In this table, 12 magnesium-doped crystals appear with their maximum gap near the Fermi level and substitution energy. None of the numbers were measured. All were calculated with PBEsol in GPAW.

| crystal | crystal structure | defect | max. gap near the Fermi level (eV) | substitution energy (eV) |
|---|---|---|---|---|
| GaCuTe2 | I-42d | Mg-doped, +2% biaxial strain in the (001) plane, cell of 32 atoms | 0.26 | -0.40 |
| Y2CoAgSb2 | R3m | Mg-doped, cell of 24 atoms | 0.27 | 1.58 |
| Cd2SeS | P3m1 | Mg-doped, cell of 36 atoms | 0.59 | -1.47 |
| GaAlAs2 | P3m1 | Mg-doped, cell of 36 atoms | 0.72 | 0.72 |
| AlInAs2 | P-4m2 | Mg-doped, cell of 32 atoms | 0.76 | 0.15 |
| Y2ScInN4 | C2/m | Mg-doped, cell of 32 atoms | 0.88 | -0.73 |
| GaAl3As4 | Cm | Mg-doped, cell of 32 atoms | 1.32 | 0.55 |
| Al5Ga2As7 | C2 | Mg-doped, cell of 28 atoms | 1.35 | 0.52 |
| ScInN2 | R-3m | Mg-doped, −2% biaxial strain in the (0001) plane, cell of 28 atoms | 1.76 | -1.27 |
| Zn4SeS3 | P-43m | Mg-doped, cell of 32 atoms | 1.83 | -1.07 |
| LiC | Immm | Mg-doped, cell of 32 atoms | 2.97 | 0.96 |
| NaHF2 | I4/mcm | Mg-doped, cell of 32 atoms | 6.37 | 2.35 |

Sorting the entries by maximum gap near the Fermi level does not put them in any recognisable order of substitution energy. Of all entries, Mg-doped NaHF2 has the largest maximum gap near the Fermi level (6.37 eV) and Mg-doped GaCuTe2 the smallest (0.26 eV).

Neutral defects only are considered here. Their energies count atoms as exchanged with the pure elements.